**A computational survey of elastic constants C11 in crystals of four elements**

The table lists the elastic constants C11 of 14 crystals of four elements, calculated at the PBE+D3(BJ) level with VASP 6.6.1. Values of the mean atomic mass follow from the formula of each crystal and are not calculation results.

```
crystal             mean atomic mass (u)  C11 (GPa)
AlBPN (P-6m2)                         21        441
GaBAsN (P-6m2)                        42        379
InBPN (R3m)                           43        245
WMoSe2S2 (P-6m2)                      84        218
MgSn2PbO4 (I4mm)                      67        159
NbSbN2Cl2 (R3m)                       52        103
ScAsTe2Se (R3m)                       91         99
BiPTe2Se (R3m)                       115         97
BiAsTe2Se (R3m)                      124         92
Al4TeSe2S (P3m1)                      53         90
ScBiTe2S (R3m)                       108         87
BiSbTe2Se (R3m)                      133         83
ZnCdAsI (P3m1)                        95         73
Ga3InTe2Se2 (P3m1)                    92         72
```

Among the crystals considered, AlBPN has the highest elastic constant C11 (441 GPa), while Ga3InTe2Se2 has the lowest (72 GPa). With some exceptions, the crystals with a higher mean atomic mass show a lower elastic constant C11. A counterexample is given by BiAsTe2Se and Ga3InTe2Se2. With a mean atomic mass of 124 u, BiAsTe2Se exceeds Ga3InTe2Se2 (92 u) in this respect, but its elastic constant C11, 92 GPa, is higher than the 72 GPa found for Ga3InTe2Se2. Likewise, ScAsTe2Se does not follow the trend when compared with Al4TeSe2S: its mean atomic mass is higher (91 u against 53 u), whereas its elastic constant C11, at 99 GPa, is higher than the 90 GPa of Al4TeSe2S. Descending one group of the periodic table, as in BiPTe2Se 97 GPa, BiAsTe2Se 92 GPa, BiSbTe2Se 83 GPa, the elastic constant C11 falls monotonically. For the 3 entries that contain boron, the mean elastic constant C11 amounts to 355 GPa, as against 107 GPa for the rest.